The Young's modulus, elastic constant C13 and density of 12 crystals that contain beryllium were obtained from PET-OMat-S calculations run in UPET, and the results are tabulated here.

| crystal | structure | Young's modulus (GPa) | C13 (GPa) | density (g/cm³) |
|---|---|---|---|---|
| LiBeBi | P4/nmm | 41.1 | 19.1 | 6.54 |
| BeCd2Te2Se | I-4m2 | 51.4 | 36.2 | 5.36 |
| CsBe4P3 | P4/mmm | 91.8 | 23.3 | 3.16 |
| Zn2Be2Te2SeS | P3m1 | 70.8 | 28.3 | 4.74 |
| BeCuS2 | P-4m2 | 80.8 | 71.2 | 3.55 |
| BeAl2SiN4 | I-42m | 344.4 | 144.2 | 3.18 |
| Be2HgTe2S | P3m1 | 43.9 | 38.8 | 5.90 |
| Be3Cd2TeS4 | R3m | 66.3 | 44.8 | 4.20 |
| Mg3BeO4 | I-42m | 179.8 | 103.9 | 2.81 |
| Be12Co | I4/mmm | 246.7 | 32.0 | 2.65 |
| ZnBeTeSe | P3m1 | 79.3 | 25.4 | 5.03 |
| ZnBe3Se3S | R3m | 112.4 | 35.7 | 4.15 |

- The highest density in the table, 6.54 g/cm³, was found for LiBeBi. The lowest, 2.65 g/cm³, was found for Be12Co.
- Crystals with a higher density mostly had a lower Young's modulus.
- The tendency did not hold for BeAl2SiN4 and Mg3BeO4. BeAl2SiN4 had a density of 3.18 g/cm³ and a Young's modulus of 344.4 GPa, while Mg3BeO4 had 2.81 g/cm³ and 179.8 GPa, so the higher density came with the higher Young's modulus.
- A pair with nearly equal density was CsBe4P3, at 3.16 g/cm³, and BeAl2SiN4, at 3.18 g/cm³. The Young's modulus was 91.8 GPa for the first and 344.4 GPa for the second.

These calculations did not establish that all of the crystals can be made. Some of them have been described only on paper.